The table gives the static permittivity, electronic permittivity and mean nearest-neighbour distance of 6 crystals of three elements, all of which I computed at the PBE level using the unnamed code.

```
crystal           static relative permittivity  electronic relative permittivity  mean nearest-neighbour distance (Å)
AlInP2 (R3m)                              12.1                              9.40                                 2.43
YAlP2 (P3m1)                              12.3                              8.60                                 2.47
Si4SnC5 (R3m)                             11.2                              7.67                                 1.91
Al2BN3 (Cmc2_1)                            9.6                              4.74                                 1.70
Li4SO (P4/mmm)                            14.4                              3.58                                 2.20
Mg2SiO4 (spinel)                           8.3                              3.09                                 1.80
```

In general, the static permittivity is higher where the mean nearest-neighbour distance is larger, although the trend is not strict. An exception: AlInP2 has a larger mean nearest-neighbour distance than Li4SO (2.43 Å against 2.20 Å), yet its static permittivity of 12.1 is lower than the 14.4 of Li4SO. At the upper end of the mean nearest-neighbour distance values lies YAlP2 with 2.47 Å. At the lower end lies Al2BN3 with 1.70 Å.